PBE+D3(BJ) calculations in VASP 6.6.1 gave the change in volume per atom, maximum gap near the Fermi level and distance to the site's neighbours listed here for 13 point defects in crystals that contain tellurium.

```
crystal     crystal structure                                              defect  change in volume (%)  max. gap near the Fermi level (eV)  mean distance to neighbours (Å)
TeSe5                      C2                           I-doped, cell of 24 atoms                   1.5                               0.247                             2.84
In2TeSe                   R3m  7.14% Zn, −4.5% biaxial strain in the (0001) plane                  -1.4                               0.661                             2.63
Bi2Te3                   R-3m                                            12.5% Pb                  -0.6                               0.302                             3.19
Al2Te3                     R3                                            6.25% Mg                  -0.3                               0.624                             2.81
W2TeS3                 Pmn2_1                           P-doped, cell of 24 atoms                  -2.5                               0.509                             2.43
Sb2TeSe2                 R-3m                          Pb-doped, cell of 35 atoms                   0.4                               0.237                             3.10
W4TeSe7                  P3m1                           I-doped, cell of 36 atoms                   0.8                               0.376                             2.76
Mo2TeSe3                 P3m1                                            16.7% Cl                  -0.5                               0.315                             2.57
BiSb3Te4S2                 Cm                          Mg-doped, cell of 30 atoms                  -1.5                               0.394                             2.56
WMo3TeSe7                  Cm                           S-doped, cell of 24 atoms                  -0.7                               0.703                             2.41
Mo4TeS7                    Pm                                              25% Re                  -1.0                               0.259                             2.50
Bi3Te2Se                 P3m1                          Br-doped, cell of 36 atoms                   1.6                               0.252                             3.10
WMoTeSe3                 P3m1                           S-doped, cell of 24 atoms                  -0.7                               0.629                             2.42
```

S-doped WMo3TeSe7 has the largest maximum gap near the Fermi level in the table, 0.703 eV, and Pb-doped Sb2TeSe2 the smallest, 0.237 eV. Where the distance to the site's neighbours is larger, the maximum gap near the Fermi level tends to be smaller. Al2Te3 with 6.25% Mg goes against this: its distance to the site's neighbours is larger than that of Mo4TeS7 with 25% Re (2.81 Å against 2.50 Å), yet its maximum gap near the Fermi level is larger (0.624 eV against 0.259 eV). The 4 crystals that contain tungsten average 0.554 eV in maximum gap near the Fermi level, the others 0.366 eV.